Here we look at 6 crystals of space group P-4m2 that contain carbon. For each one, the table gives the lattice parameter c and maximum atomic spin moment, calculated with PBEsol using VASP 6.6.1.

| crystal | c (Å) | max. spin moment of an atom (μB) |
|---|---|---|
| In2Co3Ni3C2 | 7.6153 | 0.12 |
| Li2Co3Ni3C2 | 7.3866 | 0.44 |
| Fe3Co3Pb2C2 | 7.6877 | 0.77 |
| Mg2Co3Pt3C2 | 7.8998 | 1.10 |
| La3Mn3Al2C2 | 9.4200 | 3.26 |
| Mn3In2Re3C2 | 7.9973 | 2.25 |

The maximum atomic spin moment runs from 0.12 μB for In2Co3Ni3C2 up to 3.26 μB for La3Mn3Al2C2. Crystals with a larger maximum atomic spin moment mostly have a larger lattice parameter c as well. Here is one case that does not fit: the maximum atomic spin moment is 0.44 μB for Li2Co3Ni3C2 and 0.12 μB for In2Co3Ni3C2, while the lattice parameter c is 7.3866 Å for Li2Co3Ni3C2 and 7.6153 Å for In2Co3Ni3C2, so Li2Co3Ni3C2 has the smaller lattice parameter c of the two.